Calculated minimum direct gaps for a set of crystals that contain fluorine

The minimum direct gaps of 15 crystals that contain fluorine were determined by PBEsol calculations in GPAW and are presented below. Structural relaxation preceded the present calculations and was carried out with PBE. The mean atomic mass is fixed by the chemical formula and therefore does not depend on the calculations.

| crystal | minimum direct gap (eV) | mean atomic mass (u) |
|---|---|---|
| AlF3 (Cmcm) | 7.429 | 20.99 |
| BaF2 (Pnma) | 6.673 | 58.44 |
| ScF3 (R-3c) | 6.050 | 25.49 |
| Cs2RbF3 (I4/mmm) | 5.252 | 68.05 |
| Cs2NaInF6 (Fm-3m) | 5.191 | 51.76 |
| Rb2TiF6 (P-3m1) | 4.955 | 36.98 |
| Cs2TiF6 (P-3m1) | 4.952 | 47.52 |
| CsSbF6 (R-3) | 4.881 | 46.08 |
| NaBiF4 (R-3m) | 4.342 | 51.33 |
| PbF2 (fluorite) | 4.282 | 81.73 |
| BaCaCl2F2 (R-3m) | 3.157 | 47.72 |
| LuTaN2F2 (P-4m2) | 2.367 | 70.32 |
| SrAgSeF (P4/nmm) | 0.915 | 73.36 |
| Mn2PF (R-3m) | 0.871 | 39.96 |
| FeF2 (rutile) | 0.200 | 31.28 |

The minimum direct gap ranges from 0.200 eV for FeF2 to 7.429 eV for AlF3. Within this table, no clear relation between the mean atomic mass and the minimum direct gap is apparent.